## Calculated mean nearest-neighbour distance and electronic permittivity for crystals of space group Pm that contain oxygen

The table below lists the mean nearest-neighbour distance and electronic permittivity of 8 crystals of space group Pm that contain oxygen, calculated with r2SCAN in the unnamed plane-wave code.

```
crystal     mean nearest-neighbour distance (Å)  electronic relative permittivity
Al2Cu2S3O                                  2.10                               6.8
Bi4I3BrO4                                  2.48                               6.5
Bi4IBr3O4                                  2.47                               6.0
Y2Au2SO3                                   2.12                               5.4
Ba2SrTi3O9                                 2.06                               5.4
TaNbV2O10                                  1.77                               5.1
ZrTi3O8                                    1.86                               3.7
Cs2AsPH4O8                                 1.48                               2.4
```

The mean nearest-neighbour distance and the electronic permittivity tend to rise together: where the mean nearest-neighbour distance is larger, the electronic permittivity is usually higher too. Compare Bi4IBr3O4 and Al2Cu2S3O: the mean nearest-neighbour distance is 2.47 Å for Bi4IBr3O4 and 2.10 Å for Al2Cu2S3O, so Bi4IBr3O4 has the larger mean nearest-neighbour distance. Its electronic permittivity, however, is lower: 6.0 against 6.8.